In this exercise we work with 9 crystals of space group Cm, whose band gaps were computed at the PW91 level in SIESTA 5.4.2. Before these calculations, all structures were relaxed with a different method, r2SCAN. Unlike the other columns, the mean atomic mass comes from the chemical formula, not from the calculations.

| crystal | band gap (eV) | mean atomic mass (u) |
|---|---|---|
| Si7Sn | 0.179 | 39.41 |
| HfTiO4 | 3.081 | 48.39 |
| AlGa3As2P2 | 1.131 | 55.99 |
| TaNb5N6 | 0.356 | 60.79 |
| SiGe3 | 0.221 | 61.49 |
| Zn5HgSe2S4 | 1.080 | 67.81 |
| WMo3N2 | 0.000 | 83.28 |
| TaNb5Sb6 | 0.000 | 114.67 |
| TaNb5Bi6 | 0.000 | 158.28 |

Band gap and mean atomic mass tend to move in opposite directions here, a larger band gap mostly coming with a lower mean atomic mass. Zn5HgSe2S4 runs against this trend. Its band gap is larger than that of Si7Sn (1.080 eV against 0.179 eV), yet its mean atomic mass is higher (67.81 u against 39.41 u).